Calculations with PBE in GPAW gave the band gaps of 10 crystals of space group C2/m that contain fluorine shown in the table. Input structures: relaxed with PBEsol. Unlike the other columns, mean atomic mass does not come from the calculations but from the formula.

| crystal | band gap (eV) | mean atomic mass (u) |
|---|---|---|
| Sb4N3F3 | 0.3 | 59 |
| InBiOF5 | 0.0 | 54 |
| Sn2OF5 | 1.8 | 44 |
| InSbOF5 | 0.6 | 43 |
| InCuF4 | 0.2 | 42 |
| LiIn2CuF8 | 0.0 | 38 |
| InAsOF5 | 1.3 | 38 |
| InPOF5 | 2.9 | 32 |
| Ge2OF5 | 3.4 | 32 |
| Na3ClF2 | 5.0 | 24 |

A larger band gap mostly goes with a lower mean atomic mass. The tendency does not hold for Sn2OF5 compared with LiIn2CuF8. Although Sn2OF5 has the larger band gap (1.8 eV, against 0.0 eV for LiIn2CuF8), its mean atomic mass of 44 u is higher than the 38 u of LiIn2CuF8.

In the series InPOF5 2.9 eV, InAsOF5 1.3 eV, InSbOF5 0.6 eV, InBiOF5 0.0 eV, one element is replaced by the next heavier member of its group, and band gap falls at each step. The 6 crystals that contain indium have a mean band gap of 0.8 eV. For the others, the mean is 2.6 eV.